### Computed volume per atom, longitudinal speed of sound and shear modulus for crystals that contain titanium

For 12 crystals that contain titanium, we calculated the volume per atom, longitudinal speed of sound and shear modulus with PBEsol, using VASP 6.6.1. The results are collected in the table below.

```
crystal    structure  volume per atom (Å³)  longitudinal speed of sound (km/s)  shear modulus (GPa)
TiNb       CsCl type                 16.70                               4.732                    8
Li2TiWO6          R3                 10.45                               5.318                   45
TiSnPb2O6       P4mm                 13.17                               4.778                   54
Ti3Zn2W       P4/mmm                 15.28                               5.172                   61
TiAlN2         P-4m2                 11.26                               9.062                   83
TiPdSi          Pnma                 14.45                               6.655                   95
TiAlIrRu        P4mm                 13.80                               5.839                  104
HfTiW2O8        Cmmm                 11.27                               6.760                  107
Ti3InN2     P6_3/mmc                 12.43                               7.300                  120
Ti2MoN3       I4/mmm                  9.50                               8.720                  148
ZrTiNbN3        I4mm                 10.62                               8.342                  159
TiTa3C4        Pm-3m                 10.73                               7.188                  232
```

At the top end of the volume per atom values sits TiNb with 16.70 Å³. At the bottom end is Ti2MoN3 with 9.50 Å³. Crystals with a higher longitudinal speed of sound tend to have a smaller volume per atom, though not necessarily without exceptions.

Ti3InN2 and Li2TiWO6 run against this pattern. Ti3InN2 has the higher longitudinal speed of sound (7.300 km/s vs. 5.318 km/s), and still its volume per atom, 12.43 Å³, is larger than the 10.45 Å³ found for Li2TiWO6. With a nearly equal longitudinal speed of sound (4.732 km/s versus 4.778 km/s), TiNb and TiSnPb2O6 still have a markedly different volume per atom, 16.70 Å³ versus 13.17 Å³.